**Crystals of space group P3m1 that contain oxygen: formation energy, lattice parameter c, band gap and mean nearest-neighbour distance**

All values in this table were calculated with PW91, using VASP. It covers the formation energy, lattice parameter c, band gap and mean nearest-neighbour distance of 8 crystals of space group P3m1 that contain oxygen.

\begin{tabular}{lrrrr}
\hline
crystal & formation energy (eV/atom) & c (Å) & band gap (eV) & mean nearest-neighbour distance (Å) \\
\hline
LaYO3 & -3.5615 & 6.04 & 4.021 & 2.33 \\
LaScO3 & -3.4377 & 5.93 & 3.474 & 2.20 \\
Ba3SrTaNbO9 & -3.0616 & 7.76 & 3.173 & 2.18 \\
ZrHfSiO6 & -2.8639 & 8.17 & 2.454 & 2.00 \\
ZrHfTiO6 & -3.2893 & 8.59 & 1.810 & 2.13 \\
HfMoCO & -1.0282 & 5.95 & 0.000 & 2.23 \\
BaSnCO & -0.6789 & 6.65 & 0.000 & 2.26 \\
ZrHfVO6 & -3.0196 & 8.57 & 0.000 & 2.11 \\
\hline
\end{tabular}

Crystals with a larger mean nearest-neighbour distance generally had a smaller lattice parameter c. Against the tendency, LaYO3 shows a larger mean nearest-neighbour distance than LaScO3 (2.33 Å vs. 2.20 Å), while its lattice parameter c is larger (6.04 Å vs. 5.93 Å). The tendency also failed for ZrHfTiO6 compared with ZrHfSiO6. The mean nearest-neighbour distance was larger for ZrHfTiO6, at 2.13 Å against 2.00 Å for ZrHfSiO6, and yet the lattice parameter c of ZrHfTiO6, at 8.59 Å, was larger than the 8.17 Å of ZrHfSiO6. Of the entries, 3 contain zirconium. Their mean lattice parameter c was 8.44 Å, against 6.47 Å for the others.

Band gaps calculated with PW91 were usually smaller than measured ones.